## Computed mean nearest-neighbour distance and band gap of crystals that contain selenium

We calculated the mean nearest-neighbour distance and band gap of 11 crystals that contain selenium. The method was PBE, and the program was the unnamed code. The results are in the table. The band gaps here came from PBE. Such gaps are usually smaller than measured ones.

| crystal | structure | mean nearest-neighbour distance (Å) | band gap (eV) |
|---|---|---|---|
| PbSeO3 | P2_1/m | 1.880 | 2.816 |
| Li2GeSe3 | Cc | 2.420 | 1.581 |
| Zn2Cd4Se5S | Cm | 2.529 | 0.720 |
| ZnCdTeSe | Pmm2 | 2.611 | 0.468 |
| Ti5Se4 | I4/m | 2.611 | 0.000 |
| Ta4InTe4Se4 | F-43m | 2.628 | 0.000 |
| Zn6SnSe7 | I4/mmm | 2.635 | 0.000 |
| ZrHfSi2SeS | P4mm | 2.639 | 0.000 |
| MnSe | R-3m | 2.699 | 0.598 |
| MnCdSe2 | I4_1/amd | 2.751 | 0.000 |
| Se7S | I4/mmm | 2.783 | 0.000 |

A larger band gap generally went with a smaller mean nearest-neighbour distance. This was a tendency, not a strict rule. The tendency failed for MnSe and Ti5Se4. MnSe had a larger band gap (0.598 eV against 0.000 eV). But its mean nearest-neighbour distance of 2.699 Å was larger than the 2.611 Å of Ti5Se4. The mean nearest-neighbour distance was largest for Se7S (2.783 Å) and smallest for PbSeO3 (1.880 Å).